Collected here are 12 point defects in crystals that contain oxygen together with their maximum gap near the Fermi level and substitution energy, as calculated in VASP with PBEsol.

| crystal | crystal structure | defect | max. gap near the Fermi level (eV) | substitution energy (eV) |
|---|---|---|---|---|
| MgCoGeO4 | Imma | Al-doped, cell of 28 atoms | 0.6 | -3.1 |
| ZrHfGe2O8 | I-4 | Si-doped, cell of 24 atoms | 4.1 | -3.0 |
| SnO2 | P4_2/mnm | Al-doped, cell of 24 atoms | 1.3 | -1.2 |
| LiTaO3 | R3c | Mg-doped, cell of 40 atoms | 3.6 | 0.3 |
| LaFeSb2O6 | R3 | Sn-doped, cell of 30 atoms | 0.3 | 0.3 |
| MgO2 | Pa-3 | Be-doped, cell of 48 atoms | 3.8 | 1.4 |
| SnSeO4 | Pnma | Fe-doped, cell of 24 atoms | 1.0 | 1.8 |
| Li2TaNbO6 | R3 | Zn-doped, cell of 40 atoms | 3.1 | 2.9 |
| Ta2O5 | Pbam | W-doped, cell of 28 atoms | 2.8 | 3.4 |
| YScTa2O8 | P2 | Mo-doped, cell of 24 atoms | 2.5 | 3.8 |
| AlGaCu2O4 | P-3m1 | Pb-doped, cell of 32 atoms | 0.3 | 5.1 |
| LaYNb2O8 | C2 | Sn-doped, cell of 24 atoms | 3.5 | 6.4 |

For these crystals, there is no evident connection between the substitution energy and the maximum gap near the Fermi level. The defect energies are for neutral defects, with atoms exchanged with the pure elements.